# Crystals of space group Pa-3 that contain selenium: bulk modulus and lattice parameter a

Calculated values of bulk modulus and lattice parameter a for 7 crystals of space group Pa-3 that contain selenium are collected in the table. The calculations used PET-OMAD-S in UPET.

| crystal | bulk modulus (GPa) | a (Å) |
|---|---|---|
| HgSe2 | 50 | 6.693 |
| CdSe2 | 54 | 6.609 |
| ZnSe2 | 63 | 6.239 |
| CuSe2 | 77 | 6.039 |
| CoSe2 | 123 | 5.726 |
| RhSe2 | 125 | 5.986 |
| FeSe2 | 137 | 5.686 |

As a rule, a larger lattice parameter a goes with a lower bulk modulus in this table. RhSe2 runs against this: its lattice parameter a is larger than that of CoSe2 (5.986 Å against 5.726 Å), yet its bulk modulus, 125 GPa, is higher than the 123 GPa of CoSe2.

FeSe2 shows the highest bulk modulus here (137 GPa), HgSe2 the lowest (50 GPa). Step by step down the group, the bulk modulus goes down: ZnSe2 63 GPa, CdSe2 54 GPa, HgSe2 50 GPa.